I run SCAN calculations in VASP 6.6.1 for 15 crystals that contain germanium, and the table shows the resulting minimum direct gaps. The geometries are those relaxed with r2SCAN+rVV10, a separate step with another method. Unlike the other columns, the mean atomic mass follows directly from the formula.

```
crystal            minimum direct gap (eV)  mean atomic mass (u)
GeBiSb3Te7 (P3m1)                    0.321                   128
ScGeSbSe4 (R3m)                      0.325                    79
Ge2As2Te5 (P-3m1)                    0.381                   104
GeSnTeS (R3m)                        0.464                    88
GeSnSe2 (P4mm)                       0.599                    87
Ge4SnTe4Se (R3m)                     0.634                   100
ScGeSbS4 (R3m)                       0.672                    53
InGeSbTe4 (R3m)                      0.709                   117
GeSnSeS (P2_1/m)                     1.135                    76
AlGeTe3 (P-31m)                      1.403                    96
GeH2 (P2_12_12_1)                    1.577                    25
GeSnO2 (P4/nmm)                      2.243                    56
GeSiC2 (R3m)                         2.422                    31
HfTi2GeO8 (Pmm2)                     2.727                    40
GeF2 (P2_12_12_1)                    4.714                    37
```

GeF2 has the largest minimum direct gap in the table, 4.714 eV, and GeBiSb3Te7 the smallest, 0.321 eV. The minimum direct gap and the mean atomic mass mostly run against each other. A larger minimum direct gap usually comes with a lower mean atomic mass. Against this tendency, InGeSbTe4 has a larger minimum direct gap than ScGeSbSe4 (0.709 eV against 0.325 eV) and yet a higher mean atomic mass (117 u against 79 u).